### Films with (010) faces: mean nearest-neighbour distance and surface energy

LAMMPS 22 Jul 2025 calculations at the EAM level gave the mean nearest-neighbour distance and surface energy of 14 films with (010) faces shown in the table.

```
crystal        crystal structure    film  mean nearest-neighbour distance (Å)  surface energy (J/m²)
FeCo2Pt(010)                C2/m   3.9 Å                                 2.48                    2.6
NiCu3(010)                  C2/m   3.8 Å                                 2.50                    2.5
W2Mo(010)                   Fmmm   9.0 Å                                 2.71                    2.4
CoNiPt(010)                 Imm2   9.1 Å                                 2.52                    2.4
Ta2W2Mo(010)                  Cm   9.0 Å                                 2.73                    2.3
TaW(010)                    Imma   4.6 Å                                 2.74                    2.2
Ta2WMo2(010)                  Cm   9.1 Å                                 2.73                    2.2
Ta2W(010)                   Fmmm   4.6 Å                                 2.74                    2.1
CoNi2Pd(010)                C2/m   3.9 Å                                 2.47                    2.0
AgW3(010)                   Immm   8.8 Å                                 2.75                    1.8
FeCo(010)                   Cmmm  10.1 Å                                 2.43                    1.8
CoNi3Pd2(010)               Amm2   3.7 Å                                 2.48                    1.8
CoCuAg(010)               P2_1/m   5.4 Å                                 2.51                    1.4
TiAl2(010)                  Cmmm  12.1 Å                                 2.81                    1.1
```

No clear relation between the mean nearest-neighbour distance and the surface energy can be seen in this table.